Using UPET, the volume per atom and maximum zone-centre phonon frequency without LO shift of the 21 crystals of space group Pmc2_1 collected in this table were computed with PET-OMat-S. Unlike the other columns, the mean atomic mass comes from the formula alone, not from the calculations.

```
crystal    volume per atom (Å³)  mean atomic mass (u)  max. phonon at Γ, no LO shift (cm⁻¹)
CdPbTe2                  41.216                   144                                   139
Hf2SiGe                  17.814                   114                                   337
Ta3NbPt2                 17.570                   171                                   230
NbAl3Pt2                 15.717                    94                                   373
TiAl2Pt                  15.581                    74                                   353
TiPtSi2                  15.393                    75                                   390
TiPdSi2                  14.953                    53                                   420
NiIrGe2                  14.835                    99                                   259
NiPtSiGe                 14.525                    89                                   370
Al2CoPt                  13.976                    77                                   349
HfCo2WSi2                13.441                    89                                   457
FeNiGe2                  13.423                    65                                   299
GaCo4Ge3                 13.339                    65                                   326
MnZnO2                   13.275                    38                                   491
ScMnNi2P2                12.918                    47                                   396
MgCoO2                   12.266                    29                                   522
Al2CoNi                  12.170                    43                                   404
Ti2SiC                   12.020                    34                                   509
MgCuO2                   12.001                    30                                   553
HfTiB2                   11.852                    62                                   723
MnFeH2O4                  8.904                    22                                  2956
```

Crystals with a higher mean atomic mass tend to have a lower maximum zone-centre phonon frequency without LO shift. One deviation concerns NbAl3Pt2 and FeNiGe2, where the mean atomic mass is higher for NbAl3Pt2 (94 u, compared with 65 u for FeNiGe2) but the maximum zone-centre phonon frequency without LO shift of NbAl3Pt2 (373 cm⁻¹) is higher than that of FeNiGe2 (299 cm⁻¹). HfCo2WSi2 and GaCo4Ge3 provide a further exception: with 89 u, the mean atomic mass of HfCo2WSi2 is higher than the 65 u of GaCo4Ge3, while the maximum zone-centre phonon frequency without LO shift of HfCo2WSi2, at 457 cm⁻¹, is higher than that of GaCo4Ge3 (326 cm⁻¹). Whether each of these crystals can actually be made is not shown by such calculations. Some are known only on paper.